# Computed outward shift of the neighbours, maximum shift of a host atom and defect formation energy of tantalum vacancies

For 12 tantalum vacancies, the table gives outward shift of the neighbours, maximum shift of a host atom and defect formation energy. The values come from MACE-MPA-0 calculations run in MACE.

| crystal | crystal structure | defect | mean outward shift of neighbours (Å) | max. shift of a host atom (Å) | defect formation energy (eV) |
|---|---|---|---|---|---|
| TiTaSi2 | Immm | Ta vacancy, +1% biaxial strain in the (010) plane, cell of 31 atoms | -0.1 | 0.2 | 1.17 |
| Ta5Si3 | I4/mcm | Ta vacancy (4-fold site), cell of 31 atoms | -0.2 | 0.2 | 1.35 |
| TaN | P-62m | Ta vacancy (3-fold site), cell of 35 atoms | 0.0 | 0.2 | 1.49 |
| Ta3B4 | Immm | Ta vacancy (7-fold site), cell of 34 atoms | 0.0 | 0.1 | 1.77 |
| Ta7Nb9 | Pm-3m | Ta vacancy (site 2 of 3), cell of 31 atoms | -0.1 | 0.1 | 2.58 |
| TaNbCo4 | F-43m | Ta vacancy, cell of 23 atoms | 0.0 | 0.4 | 2.60 |
| Ta8Pt | I4/mmm | Ta vacancy (14-fold site), cell of 26 atoms | 0.0 | 0.2 | 2.98 |
| TaC | rock salt | Ta vacancy, cell of 31 atoms | 0.0 | 0.0 | 3.78 |
| ScTaMo4 | F-43m | Ta vacancy, cell of 23 atoms | 0.0 | 0.0 | 4.16 |
| ZrTa4C5 | R-3m | Ta vacancy (site 1 of 2), cell of 29 atoms | 0.1 | 0.1 | 4.22 |
| TiTaWC3 | Amm2 | Ta vacancy (site 1 of 2), cell of 23 atoms | 0.0 | 0.1 | 4.98 |
| HfTa2C3 | P-3m1 | Ta vacancy, cell of 23 atoms | 0.1 | 0.1 | 5.27 |

As a rule, the entries with a higher defect formation energy are also those with a larger outward shift of the neighbours. The trend does not hold for the Ta vacancy in Ta7Nb9 and the Ta vacancy in TaN. Although the defect formation energy of the Ta vacancy in Ta7Nb9 is higher (2.58 eV versus 1.49 eV), its outward shift of the neighbours is smaller (-0.1 Å versus 0.0 Å). The mean defect formation energy is 4.56 eV among the 4 crystals that contain carbon and 2.26 eV among the others. All defects are neutral. Their energies refer to atoms exchanged with the pure elements.